## Sheets that contain selenium: calculated electron affinity and ionisation energy

Each of the 7 sheets that contain selenium in the table was calculated with r2SCAN in GPAW 26.7.0, and the columns give the resulting electron affinity and ionisation energy. These calculations start from structures relaxed with another method, LDA.

| crystal | electron affinity (eV) | ionisation energy (eV) |
|---|---|---|
| GeSnSe4 | 5.5 | 6.0 |
| ZrHfSeS3 | 5.2 | 6.2 |
| Sn2Se3S | 5.2 | 6.3 |
| Zr2Se3S | 5.2 | 5.9 |
| HfSeS | 5.0 | 5.9 |
| Sc2TeSe2 | 4.6 | 5.9 |
| WMoSe4 | 3.7 | 5.4 |

Crystals with a larger electron affinity mostly have a higher ionisation energy as well, though not without exception. Against this tendency, GeSnSe4 combines a larger electron affinity than Sn2Se3S (5.5 eV against 5.2 eV) with an ionisation energy that is lower (6.0 eV against 6.3 eV). The largest electron affinity in the table belongs to GeSnSe4 (5.5 eV), the smallest to WMoSe4 (3.7 eV).